**Density and mean nearest-neighbour distance of crystals that contain sodium**

The table below lists the density and mean nearest-neighbour distance of 17 crystals that contain sodium, calculated with PET-OMat-S in UPET. No calculation is needed for the mean atomic mass, which is fixed by the formula of each crystal.

| crystal | structure | density (g/cm³) | mean atomic mass (u) | mean nearest-neighbour distance (Å) |
|---|---|---|---|---|
| Na2CaIN | P4/mmm | 3.2 | 45 | 2.6289 |
| Na2CoPbO4 | C2/m | 6.2 | 47 | 2.2330 |
| Na6AsPO8 | P23 | 2.8 | 23 | 1.9058 |
| NaAgBi2P4Se12 | P1 | 4.8 | 81 | 2.3382 |
| Na2CdPb | F-43m | 5.7 | 91 | 3.2549 |
| Na2AuPdPb2 | F222 | 8.7 | 127 | 2.9681 |
| NaVSO2 | P4/mmm | 3.3 | 28 | 2.1452 |
| K3Na3Li6As4 | Cm | 2.0 | 33 | 2.7332 |
| NaPb5 | P-42_1m | 8.4 | 176 | 3.1646 |
| NaRhO2 | Fd-3m | 5.9 | 39 | 2.1648 |
| K2NaCrF6 | Fm-3m | 3.0 | 27 | 2.1882 |
| KNaTa2O6 | Amm2 | 6.7 | 52 | 2.1404 |
| NaYGe2O6 | P4/mmm | 5.5 | 35 | 2.0257 |
| NaYZr2O6 | Amm2 | 4.5 | 39 | 2.0907 |
| Na2SO4 | Fddd | 2.6 | 20 | 1.7444 |
| NaNbO3 | cubic perovskite | 4.2 | 33 | 2.1698 |
| Na2WO4 | spinel | 4.9 | 42 | 1.9969 |

The smallest mean nearest-neighbour distance is obtained for Na2SO4 (1.7444 Å) and the largest mean nearest-neighbour distance for Na2CdPb (3.2549 Å). Mean atomic mass and mean nearest-neighbour distance follow each other loosely: the crystals with a higher mean atomic mass are mostly those with a larger mean nearest-neighbour distance. A counterexample is given by KNaTa2O6 and K3Na3Li6As4. Although KNaTa2O6 has the higher mean atomic mass (52 u against 33 u), a smaller mean nearest-neighbour distance is obtained for it (2.1404 Å against 2.7332 Å).